For 8 crystals that contain silicon, the band gaps were calculated with PW91, using Quantum ESPRESSO 7.5, and are listed below. All calculations start from structures relaxed earlier with PBE. The mean atomic mass follows from the chemical formula and is not a result of the calculations.

```
crystal      structure  band gap (eV)  mean atomic mass (u)
HfSi2           P6_422          0.000                 78.22
Si5Sn3           P-43m          0.396                 62.07
HfSiGe3SnN8         Pm          1.436                 46.80
TiCoSi           P-62m          0.000                 44.96
Ti6AlSiC4        P-6m2          0.000                 32.53
SiGeO4              C2          3.941                 27.45
TiSi2O6           C222          4.157                 22.23
MgSiN2           I-42d          3.509                 20.10
```

The band gap and the mean atomic mass tend to move in opposite directions: where the band gap is larger, the mean atomic mass is mostly lower. Compared with TiCoSi, Si5Sn3 has a larger band gap (0.396 eV against 0.000 eV) but a mean atomic mass that is higher (62.07 u against 44.96 u). This pair runs against the tendency.